The table lists the mean nearest-neighbour distance, maximum zone-centre phonon frequency without LO shift, birefringence and formation energy of 6 crystals of two elements, calculated with PBEsol in VASP.

```
crystal	mean nearest-neighbour distance (Å)	max. phonon at Γ, no LO shift (cm⁻¹)	birefringence, extraordinary less ordinary index	formation energy (eV/atom)
RbBr (CsCl type)	3.5294	75	0.0000	-1.8310
SrO (NiAs type)	2.5561	470	0.0547	-2.7500
SnF2 (fluorite)	2.5098	233	0.0000	-2.2001
GaN (rock salt)	2.1113	242	0.0000	-0.1898
Sc2O3 (R3m)	2.0437	620	-0.0622	-3.5209
Ga2O3 (R-3)	1.9185	662	-0.0933	-1.8943
```

Of all entries, Ga2O3 has the highest maximum zone-centre phonon frequency without LO shift, at 662 cm⁻¹, and RbBr the lowest, at 75 cm⁻¹. As a rule, a higher maximum zone-centre phonon frequency without LO shift goes with a smaller mean nearest-neighbour distance, though not in every case. Compare SrO with SnF2: maximum zone-centre phonon frequency without LO shift 470 cm⁻¹ against 233 cm⁻¹, mean nearest-neighbour distance 2.5561 Å against 2.5098 Å. The maximum zone-centre phonon frequency without LO shift of SrO is higher, yet its mean nearest-neighbour distance is larger. For the 3 crystals that contain oxygen, the mean maximum zone-centre phonon frequency without LO shift is 584 cm⁻¹, against 183 cm⁻¹ for the others.